Calculated values of density and effective electron mass are given for 9 crystals that contain rubidium. All calculations were carried out in CP2K at the PBE level.

```
crystal           structure  density (g/cm³)  electron mass (mₑ)
RbSb2S4                 P-1              3.7                0.70
RbPbBr3    cubic perovskite              4.1                0.21
Rb2PtC2               P-3m1              4.7                0.28
RbLiTa2O6              Pmm2              7.0                0.49
Rb2Se          antifluorite              3.1                0.31
RbZnF3     cubic perovskite              4.7                0.46
CsRbSnCl6             F-43m              3.0                0.63
Rb2S           antifluorite              2.8                0.34
Rb2Te          antifluorite              3.1                0.30
```

For the crystals listed here, the effective electron mass and the density appear to be unrelated. The densities range from 2.8 g/cm³ for Rb2S to 7.0 g/cm³ for RbLiTa2O6.